# Calculated band gap and effective hole mass of crystals that contain zinc

The following table summarises calculated band gap and effective hole mass for 8 crystals that contain zinc, obtained with PW91 in SIESTA 5.4.2. Structural relaxation had been carried out with PBE before the properties were calculated. Of the quantities in the table, the mean atomic mass is the one that follows from the formula rather than from a calculation.

| crystal | structure | band gap (eV) | mean atomic mass (u) | hole mass (mₑ) |
|---|---|---|---|---|
| MgZnO2 | Cm | 1.98 | 30.4 | 0.87 |
| MgZn2SeS2 | P3m1 | 1.82 | 49.7 | 0.50 |
| Zn4SiGeSn2N8 | P1 | 1.30 | 44.5 | 0.45 |
| Zn2Cd2HgS5 | Cm | 1.04 | 71.6 | 0.29 |
| ZnSiN2 | R3m | 0.70 | 30.4 | 0.56 |
| Ba4ZnCd3Se4O4 | Pm | 0.65 | 83.2 | 0.42 |
| Ba2ZnCdSe2O2 | Pm | 0.55 | 80.3 | 0.53 |
| Mn2ZnCdTe4 | R3m | 0.48 | 99.8 | 0.20 |

In these crystals, a larger band gap generally goes along with a lower mean atomic mass. A counterexample is provided by MgZn2SeS2, whose band gap of 1.82 eV is larger than the 0.70 eV of ZnSiN2, while its mean atomic mass of 49.7 u is higher than that of ZnSiN2, which is 30.4 u. Taking the 4 crystals that contain cadmium as one group, their mean band gap comes to 0.68 eV, against 1.45 eV for all other crystals in the table.

It is well established that PW91 usually gives band gaps smaller than those measured.